### Crystals that contain germanium: volume per atom and density

The volume per atom and density given here for 12 crystals that contain germanium are computed values. They come from PBE calculations carried out with VASP. The mean atomic mass in the table comes from the formula alone. No calculation was needed for it. The volumes in this study come from PBE, which usually overestimates them slightly. The densities are therefore expected to be slightly too low.

```
crystal     structure  volume per atom (Å³)  mean atomic mass (u)  density (g/cm³)
TiTa3Ge8         C222                 16.42                  97.6            9.876
CuGe3      Cu3Au type                 17.38                  70.4            6.722
LuGe3O           P4mm                 17.82                  81.8            7.620
HfTi2Ge3         Immm                 18.40                  82.0            7.402
CoSiGe3        P6/mmm                 21.14                  61.0            4.790
Ge3S           P6_322                 21.18                  62.5            4.899
SiGe               C2                 21.48                  50.4            3.892
VGe       zinc blende                 22.13                  61.8            4.636
SiGe7            R-3m                 23.38                  67.1            4.763
Ge2Sb2Te       P4/mbm                 24.64                 103.3            6.960
Si2Ge2P        P6/mmm                 24.91                  46.5            3.098
RbGeN            C2/m                 28.91                  57.4            3.295
```

In this table, the density mostly falls as the volume per atom rises. A few crystals may depart from this. The trend does not hold for Ge2Sb2Te and CoSiGe3. Ge2Sb2Te has a larger volume per atom than CoSiGe3 (24.64 Å³ and 21.14 Å³). Its density of 6.960 g/cm³ is still higher than the 4.790 g/cm³ of CoSiGe3. Density is mean atomic mass divided by volume per atom. For Ge2Sb2Te, the volume per atom is larger than for CoSiGe3. The mean atomic mass, however, is 103.3 u compared with 61.0 u. This is why Ge2Sb2Te has the higher density. The volume per atom of RbGeN is the largest in this set, at 28.91 Å³. At the other end, TiTa3Ge8 has a volume per atom of 16.42 Å³.